**Computed band gaps for crystals that contain sulfur**

Calculated with PBE+D2 in Quantum ESPRESSO, the band gaps of 15 crystals that contain sulfur are collected in the table below. Structures used here come from an earlier relaxation with PBE. Unlike the other columns, the mean atomic mass comes from the formula rather than from the calculations.

| crystal | mean atomic mass (u) | band gap (eV) |
|---|---|---|
| NiPdTeS (P3m1) | 81 | 0.00 |
| MnZnSeS (P3m1) | 58 | 0.19 |
| Al2CS (R3m) | 25 | 0.91 |
| InS (Pnnm) | 73 | 1.51 |
| Ni2Pd2Te2SeS (P3m1) | 87 | 0.00 |
| In2S3 (R-3c) | 65 | 0.24 |
| NaLiNb2S6 (R3) | 41 | 0.91 |
| Ga2S3 (R-3c) | 47 | 0.29 |
| Sc3S2N (Immm) | 35 | 0.00 |
| AlGaIn2S6 (R3) | 52 | 0.74 |
| Mn2TeS (P-6m2) | 67 | 0.00 |
| MnCoSO (Cm) | 40 | 0.00 |
| MnZnS2 (P3m1) | 46 | 0.28 |
| ZnS (P6_3mc) | 49 | 2.02 |
| MgCdS2 (P3m1) | 50 | 1.92 |

For these crystals, knowing the mean atomic mass says little about the band gap. Of the entries, 3 contain tellurium, and their mean band gap is 0.00 eV, compared with 0.75 eV for the remaining crystals.

Some of these crystals exist only on paper, and calculations like these do not tell whether all of them can be made.